## Change in volume per atom and distance to the site's neighbours across point defects in crystals that contain phosphorus

This table lists 8 point defects in crystals that contain phosphorus. For each one it gives the change in volume per atom and distance to the site's neighbours. All values were calculated with PBEsol in the unnamed code.

| crystal | crystal structure | defect | change in volume (%) | mean distance to neighbours (Å) |
|---|---|---|---|---|
| AuPO4 | C2/c | Pt-doped, cell of 36 atoms | 0.168 | 1.952 |
| NiMoP | P-62m | 11.1% As | 1.106 | 2.281 |
| InP | wurtzite | Re-doped, cell of 36 atoms | −1.396 | 2.293 |
| FePI | Pmn2_1 | Ge-doped, cell of 24 atoms | 1.390 | 2.412 |
| Al5As3P2 | R3m | Zn-doped, cell of 40 atoms | −0.200 | 2.416 |
| Na4HgP2 | R-3m | Ge-doped, cell of 28 atoms | 1.444 | 2.476 |
| SrCuP | P6_3/mmc | Te-doped, cell of 24 atoms | 3.370 | 2.585 |
| In5As4P | I-4 | 25% Te | 8.125 | 2.909 |

The distance to the site's neighbours runs from 1.952 Å for Pt-doped AuPO4 up to 2.909 Å for In5As4P with 25% Te. Put the distance to the site's neighbours next to the change in volume per atom. Mostly, when one goes up, so does the other. The trend isn't perfect. Compare Re-doped InP with Pt-doped AuPO4. Distance to the site's neighbours: 2.293 Å and 1.952 Å. Change in volume per atom: −1.396 % and 0.168 %. So Re-doped InP has the larger distance to the site's neighbours, but its change in volume per atom is smaller.